Sheets that contain bromine and their energy above the bulk, minimum direct gap, mean nearest-neighbour distance and electron affinity

The energy above the bulk, minimum direct gap, mean nearest-neighbour distance and electron affinity given below for 6 sheets that contain bromine were obtained from r2SCAN+rVV10 calculations performed with the unnamed plane-wave code.

| crystal | form | energy above the bulk (J/m²) | minimum direct gap (eV) | mean nearest-neighbour distance (Å) | electron affinity (eV) |
|---|---|---|---|---|---|
| PbBr2 | single layer | 0.2 | 3.6 | 3.0423 | 4.1 |
| AlBr3 | single layer | 0.2 | 4.7 | 2.5007 | 2.7 |
| GeSnI2Br2 | 3 layers | 0.2 | 2.0 | 2.9224 | 4.1 |
| LiBiBr2Cl2 | 5 layers | 0.2 | 3.3 | 2.6780 | 4.0 |
| HfBrN | 2 layers | 0.2 | 2.5 | 2.3260 | 3.9 |
| MoTe4Br | 2 layers | 0.3 | 1.2 | 2.7552 | 4.0 |

In most cases, a crystal whose electron affinity is larger also has a mean nearest-neighbour distance that is larger. HfBrN and AlBr3 provide a counterexample. The electron affinity of HfBrN is larger (3.9 eV against 2.7 eV), but the mean nearest-neighbour distance of HfBrN is smaller (2.3260 Å against 2.5007 Å).